## Computed Fermi velocities across crystals of space group I4/mmm that contain aluminium

Calculations with PBEsol in FLEUR give the Fermi velocities of 8 crystals of space group I4/mmm that contain aluminium, collected in the table below. Structural relaxation was done beforehand, with PBE. No calculation was needed for the mean atomic mass, which the formula determines.

```
crystal  mean atomic mass (u)  mean Fermi velocity (×10⁵ m/s)
VAl3                       33                            2.13
Al2Co                      38                            3.23
TiAl3                      32                            4.56
ZrAl3                      43                            5.92
HfAl3                      65                            6.41
Al2Pt                      83                            9.66
AlSn2                      88                           10.77
AlGa3                      59                           14.10
```

Looking at Fermi velocity alone, AlGa3 leads with 14.10 ×10⁵ m/s, and VAl3 trails with 2.13 ×10⁵ m/s. Where the Fermi velocity is higher, the mean atomic mass is mostly higher too. AlGa3 and Al2Pt go against this tendency. AlGa3 has the higher Fermi velocity (14.10 ×10⁵ m/s against 9.66 ×10⁵ m/s), yet its mean atomic mass is lower than that of Al2Pt: 59 u compared with 83 u. In the series TiAl3 4.56 ×10⁵ m/s, ZrAl3 5.92 ×10⁵ m/s, HfAl3 6.41 ×10⁵ m/s, only one element changes, moving down its group, and the Fermi velocity grows every time.